We use Quantum ESPRESSO with LDA+U to calculate the band gaps of 16 crystals of three elements. The table shows the results. We first relax all structures with PBEsol and then carry out the calculations on them. The mean atomic mass does not come from the calculations. It follows directly from the chemical formula.

```
crystal                    band gap (eV)  mean atomic mass (u)
Hg3SeS2 (Imm2)                     0.000                 124.1
MgCdTe2 (P3m1)                     1.167                  98.0
ZnCdSe2 (P6_3mc)                   0.506                  83.9
MgMnTe2 (P3m1)                     1.329                  83.6
Cd3SeS2 (Imm2)                     0.597                  80.1
Ag2WO4 (spinel)                    1.416                  66.2
Zr3HfO8 (C222)                     3.953                  48.3
BaTiO3 (cubic perovskite)          2.154                  46.6
Na2WO4 (spinel)                    4.862                  42.0
YNbO4 (I4_1/a)                     3.824                  41.0
HfTi3O8 (C222)                     2.608                  37.5
Li2WO4 (spinel)                    4.630                  37.4
YVO4 (I4_1/a)                      2.791                  34.0
CrFeO3 (R32)                       1.545                  31.2
Ti2N2O (Cmc2_1)                    2.152                  27.9
TiSi2O6 (C2)                       4.460                  22.2
```

Of all the crystals here, Na2WO4 shows the largest band gap, at 4.862 eV, while Hg3SeS2 shows the smallest band gap, at 0.000 eV. Crystals with a higher mean atomic mass tend to have a smaller band gap. Zr3HfO8 does not follow this trend. Its mean atomic mass is higher than that of CrFeO3 (48.3 u against 31.2 u), but its band gap is larger (3.953 eV against 1.545 eV). Taking the 3 crystals that contain selenium as one group, we obtain a mean band gap of 0.368 eV. The other crystals give 2.838 eV.